The density, minimum direct gap and effective electron mass of crystals of three elements

This table holds calculated density, minimum direct gap and effective electron mass for 7 crystals of three elements. The method was optB86b-vdW+U, run in VASP 6.6.1.

| crystal | structure | density (g/cm³) | minimum direct gap (eV) | electron mass (mₑ) |
|---|---|---|---|---|
| SiGe6O8 | F-43m | 4.05 | 2.53 | 0.560 |
| SiSn6O8 | F-43m | 5.23 | 1.71 | 0.456 |
| SiPb6O8 | F-43m | 7.82 | 2.31 | 0.431 |
| MgZnO2 | P-3m1 | 5.51 | 3.22 | 0.332 |
| Mg2SeS | R3m | 2.70 | 2.70 | 0.227 |
| Zn2SeS | R3m | 4.89 | 1.91 | 0.162 |
| Cd2SeS | R3m | 5.12 | 0.56 | 0.072 |

No clear trend links the density to the effective electron mass in these crystals. The series SiGe6O8 4.05 g/cm³, SiSn6O8 5.23 g/cm³, SiPb6O8 7.82 g/cm³ replaces one element by the next one down its group. The density climbs with every replacement. For SiPb6O8, the density is 7.82 g/cm³. No other crystal here reaches that. At the other end stands Mg2SeS, with 2.70 g/cm³. The crystals that contain sulfur number 3. They have a mean density of 4.24 g/cm³. For the rest it is 5.65 g/cm³.